The table below holds the density, mean nearest-neighbour distance and formation energy of 7 crystals that contain oxygen, obtained from SevenNet-l3i5 calculations performed in SevenNet.

```
crystal      structure  density (g/cm³)  mean nearest-neighbour distance (Å)  formation energy (eV/atom)
La2CuO4         I4/mmm            6.594                                2.219                      −2.649
Ba3Ti2SnO9        Cmmm            6.255                                2.178                      −2.785
La3LuZr4O14       R-3m            6.236                                2.165                      −3.446
RbLiTa2O6          R32            7.130                                2.137                      −2.557
NaAuO             Cmme            6.658                                2.098                      −0.759
HfSnO4         P-42_1m            7.879                                2.089                      −2.565
ZnPbSb4O12       P-31m            6.406                                2.061                      −1.399
```

At the extremes of formation energy lie NaAuO, with −0.759 eV/atom, and La3LuZr4O14, with −3.446 eV/atom. In most cases, the formation energy is lower where the mean nearest-neighbour distance is larger. Compared with La3LuZr4O14, La2CuO4 has a larger mean nearest-neighbour distance, 2.219 Å against 2.165 Å, and nevertheless a higher formation energy, −2.649 eV/atom against −3.446 eV/atom.

Calculations of this kind do not establish whether all of these crystals can be synthesised, and some exist only on paper.